### Calculated substitution energy, distance to the site's neighbours and gap between filled and empty levels for scandium-doped crystals that contain oxygen

For 10 scandium-doped crystals that contain oxygen, the substitution energy, distance to the site's neighbours and gap between filled and empty levels given below were calculated with r2SCAN using VASP.

| crystal | crystal structure | defect | substitution energy (eV) | mean distance to neighbours (Å) | gap between filled and empty levels (eV) |
|---|---|---|---|---|---|
| TiGeO4 | P-42_1m | Sc-doped, cell of 24 atoms | 1.5 | 2.066 | 0.000 |
| Zr3GeO8 | I-42m | Sc-doped, cell of 24 atoms | 2.9 | 2.067 | 0.000 |
| AlAgO2 | R-3m | Sc-doped, cell of 28 atoms | -0.6 | 2.083 | 1.966 |
| ZrO2 | P4_2/nmc | Sc-doped, cell of 24 atoms | 3.1 | 2.097 | 0.000 |
| Ba2SrTi3O9 | Amm2 | Sc-doped, cell of 30 atoms | 1.6 | 2.099 | 0.000 |
| ZrHfO4 | Pmn2_1 | Sc-doped, cell of 24 atoms | 2.8 | 2.119 | 0.000 |
| LuAl2BiO6 | R3 | Sc-doped, cell of 40 atoms | -6.1 | 2.202 | 3.876 |
| La2O3 | Ia-3 | Sc-doped, cell of 40 atoms | 0.5 | 2.212 | 3.723 |
| LuVO4 | I4_1/a | Sc-doped, cell of 24 atoms | 0.8 | 2.263 | 2.845 |
| CaH2CClO3 | C2/m | Sc-doped, cell of 32 atoms | 0.9 | 2.301 | 0.705 |

Of the crystals listed, 3 contain zirconium. Their mean gap between filled and empty levels is 0.000 eV, compared with 1.874 eV for the others. A higher substitution energy tends to go with a smaller gap between filled and empty levels in this table. The tendency does not hold for Sc-doped La2O3 and Sc-doped AlAgO2. Although Sc-doped La2O3 has the higher substitution energy, 0.5 eV compared with -0.6 eV, its gap between filled and empty levels of 3.723 eV is larger than the 1.966 eV of Sc-doped AlAgO2.